Using MACE-MPA-0 in MACE, we calculated the formation energy and volume per atom of 10 crystals of space group I4/mmm, and the results are collected in the table below. Unlike the other columns, the mean atomic mass was not calculated but simply read off the chemical formula.

```
crystal	formation energy (eV/atom)	volume per atom (Å³)	mean atomic mass (u)
Sr3Ca5	0.017	46.86	57.9
SrS2	-1.303	27.43	50.6
Dy2TeO2	-3.095	19.07	96.9
Y2SeO2	-3.144	17.93	57.8
LiAu8	-0.155	17.62	175.9
Mg2CuCl2O2	-1.544	15.45	30.7
Fe2Pt3	-0.222	14.38	139.4
Al2Fe	-0.346	12.43	36.6
Li2Ta2CdO7	-2.509	12.19	50.0
Ni5Cu3	0.043	11.30	60.5
```

In this table, the formation energy does not rise or fall in any consistent way with the volume per atom. Al2Fe (12.43 Å³) and Li2Ta2CdO7 (12.19 Å³) are a near match in volume per atom. In formation energy, however, they stand well apart, at -0.346 eV/atom and -2.509 eV/atom.